Calculated ionisation energy, surface energy, electron affinity and minimum direct gap of films with (100) faces

Calculations with PBEsol, run in Quantum ESPRESSO, supplied the ionisation energy, surface energy, electron affinity and minimum direct gap of the 7 films with (100) faces collected in the table below.

```
crystal         crystal structure   film  ionisation energy (eV)  surface energy (J/m²)  electron affinity (eV)  minimum direct gap (eV)
MgTaNbO6(100)             P-42_1m  4.7 Å                    8.00                    1.0                     4.9                    3.150
ZrGeO4(100)                  Cmmm  6.5 Å                    7.95                    0.7                     6.2                    1.768
SrBrF(100)                 P4/nmm  8.4 Å                    5.99                    0.5                     1.6                    4.368
Zn5Te4Se(100)                Imm2  6.4 Å                    5.28                    0.4                     3.8                    1.686
GaIn2As2N(100)               Imm2  5.8 Å                    4.92                    0.5                     4.3                    0.836
HgTe(100)             zinc blende  6.9 Å                    4.88                    0.2                     4.2                    0.726
AlIn4Sb5(100)                Imm2  9.1 Å                    4.65                    0.5                     3.9                    0.733
```

In most cases, the crystals with the higher surface energy are also the ones with the higher ionisation energy. Not every crystal follows suit. Although AlIn4Sb5(100) exceeds Zn5Te4Se(100) in surface energy, with 0.5 J/m² against 0.4 J/m², its ionisation energy of 4.65 eV is lower than that of Zn5Te4Se(100), which is 5.28 eV. The surface energy spans a range from 0.2 J/m² for HgTe(100) up to 1.0 J/m² for MgTaNbO6(100).